Point defects in crystals that contain tellurium: outward shift of the neighbours, maximum shift of a host atom and maximum gap near the Fermi level

I calculated the outward shift of the neighbours, maximum shift of a host atom and maximum gap near the Fermi level of 12 point defects in crystals that contain tellurium with rev-vdW-DF2 in VASP 6.6.1, and the table below lists the results.

```
crystal,crystal structure,defect,mean outward shift of neighbours (Å),max. shift of a host atom (Å),max. gap near the Fermi level (eV)
WMo3Te6Se2,Pm,"W-on-Mo antisite (site 2 of 3), cell of 24 atoms",0.00,0.0,0.722
WMo3Te8,P-6m2,"W-on-Mo antisite (site 1 of 2), cell of 36 atoms",0.00,0.0,0.721
WTeSe,P-6m2,"Se-on-Te antisite, cell of 24 atoms",-0.04,0.0,0.687
Al2Te3,R3,"Te vacancy (site 1 of 4), cell of 29 atoms",-0.39,0.5,0.671
WMoTe2Se2,P3m1,"Se-on-Te antisite (next to 3 Mo), cell of 24 atoms",-0.04,0.0,0.561
ScGe2SbTe5,P3m1,"Te vacancy (next to 3 Ge and 3 Sc), cell of 35 atoms",-0.19,0.6,0.517
Sb4Te2Se3S,Cm,"S-on-Se antisite (site 1 of 3), cell of 30 atoms",-0.04,0.1,0.481
Mo2TeSe2S,P3m1,"Te vacancy, cell of 23 atoms",-0.08,0.1,0.389
In2TeSe,Pmn2_1,"In vacancy (site 1 of 4), cell of 31 atoms",-0.37,1.7,0.333
Sc2Ge2Te5,P-3m1,"Ge-on-Te antisite (next to 3 Sc), cell of 36 atoms",0.10,0.1,0.302
WTe2,P6_3/mmc,"Te vacancy, −1.5% biaxial strain in the (0001) plane, cell of 23 atoms",-0.19,0.2,0.249
WMoTe4,P-6m2,"Te vacancy (next to 3 W), cell of 23 atoms",-0.20,0.2,0.247
```

The outward shift of the neighbours of the Ge-on-Te antisite in Sc2Ge2Te5, 0.10 Å, is the largest outward shift of the neighbours here, while that of the Te vacancy in Al2Te3, −0.39 Å, is the smallest outward shift of the neighbours. On the whole the outward shift of the neighbours falls as the maximum shift of a host atom rises, with some exceptions. Compare the Ge-on-Te antisite in Sc2Ge2Te5 and the Se-on-Te antisite in WTeSe. The maximum shift of a host atom of the Ge-on-Te antisite in Sc2Ge2Te5 is larger (0.1 Å against 0.0 Å), and still its outward shift of the neighbours is larger (0.10 Å against −0.04 Å).